### Calculated densities of states near the Fermi level for crystals of three elements

For 15 crystals of three elements, densities of states near the Fermi level as calculated with LAK using VASP 6.6.1. Structures were relaxed beforehand with r2SCAN. The mean atomic mass is not a calculated result. It follows from the formula.

```
crystal	DOS within 0.2 eV of the Fermi level (states/eV per atom)	mean atomic mass (u)
SrGa2H2 (P-3m1)	0.04	45.82
CoNiSi4 (R-3m)	0.17	38.33
TiAl6W (C2/m)	0.18	49.20
Ta3NbN4 (P3m1)	0.18	86.47
ZrHf2N2 (R3m)	0.26	95.24
Li2InAg (F-43m)	0.30	59.14
Al5NiCu (Cm)	0.32	36.74
BaZrAl8 (C2/m)	0.33	44.44
Au4SnSb (R3)	0.37	171.39
VMoN2 (P3m1)	0.40	43.73
HfNb2N3 (P-3m1)	0.42	67.72
Ti4CrN5 (I4/m)	0.42	31.35
Ru3CN2 (Amm2)	0.57	57.21
TiAlRh2 (P4/mmm)	0.64	70.17
ZrTaW (Imma)	1.23	152.00
```

Density of states near the Fermi level ranges from 0.04 states/eV per atom for SrGa2H2 to 1.23 states/eV per atom for ZrTaW. Here, knowing density of states near the Fermi level says little about mean atomic mass. For the 3 crystals that contain zirconium, the mean density of states near the Fermi level is 0.61 states/eV per atom, compared with 0.33 states/eV per atom for the rest.